### Crystals with the half-Heusler structure: Fermi velocity and net spin moment per atom

Table entries give the Fermi velocity and net spin moment per atom for 6 crystals with the half-Heusler structure. These values come from LAK calculations carried out in VASP. The mean atomic mass requires no calculation of the crystal. It is fixed by the composition.

| crystal | mean Fermi velocity (×10⁵ m/s) | mean atomic mass (u) | net moment per atom (μB) |
|---|---|---|---|
| TiCuMo | 3.149 | 69.12 | 1.01 |
| AlCoRu | 4.708 | 62.33 | 0.98 |
| CoNiSi | 3.534 | 48.57 | 0.76 |
| AlCoPt | 2.481 | 93.67 | 0.75 |
| AlCoNi | 2.840 | 48.20 | 0.73 |
| VNiSi | 1.626 | 45.91 | 0.33 |

A higher Fermi velocity usually goes together with a larger net spin moment per atom in this table. AlCoRu and TiCuMo run against this tendency. AlCoRu has the higher Fermi velocity (4.708 ×10⁵ m/s against 3.149 ×10⁵ m/s), yet its net spin moment per atom is smaller (0.98 μB against 1.01 μB).